## Calculated formation energy, mean nearest-neighbour distance and density of crystals that contain erbium

The table below lists the formation energy, mean nearest-neighbour distance and density of 13 crystals that contain erbium, calculated with PET-OMat-S in UPET 0.3.1. The mean atomic mass follows from the chemical formula, so it does not depend on the calculations.

```
crystal             formation energy (eV/atom)  mean nearest-neighbour distance (Å)  density (g/cm³)  mean atomic mass (u)
ErNi2B2C (I4/mmm)                        -0.54                                 1.85            8.229                  53.0
ErTiC4 (Pmmm)                             0.12                                 1.85            7.717                  43.9
ErZrC4 (Pmmm)                             0.24                                 1.90            8.133                  51.1
ErNbC2 (R-3m)                            -0.50                                 2.32            9.028                  71.0
ErY3Ni4Sb4 (P-43m)                       -0.90                                 2.74            7.520                  96.3
ErS2 (P4/nmm)                            -1.65                                 2.77            6.640                  77.1
ErPt4Re (F-43m)                          -0.22                                 2.80           17.848                 189.0
LiErTa (P6_3/mmc)                         0.43                                 2.80            9.645                 118.4
ErAu (Cmcm)                              -0.92                                 2.97           12.976                 182.1
ErYCu2 (Heusler)                         -0.26                                 2.99            7.757                  95.8
ErScGaAu (F-43m)                         -0.69                                 3.02            9.352                 119.7
ErMg2 (P6_3/mmc)                         -0.04                                 3.13            4.711                  72.0
ErYCdHg (F-43m)                          -0.41                                 3.22            9.182                 142.3
```

With a mean atomic mass of 71.0 u for ErNbC2 and 72.0 u for ErMg2, the two crystals are almost equal in this respect. Their mean nearest-neighbour distance, however, is 2.32 Å and 3.13 Å. The table shows a tendency for the mean nearest-neighbour distance to be larger in crystals whose mean atomic mass is higher. The comparison of ErPt4Re with ErMg2 departs from the trend: the mean atomic mass is 189.0 u for ErPt4Re and 72.0 u for ErMg2, but the mean nearest-neighbour distance is 2.80 Å and 3.13 Å, so ErPt4Re has the smaller value.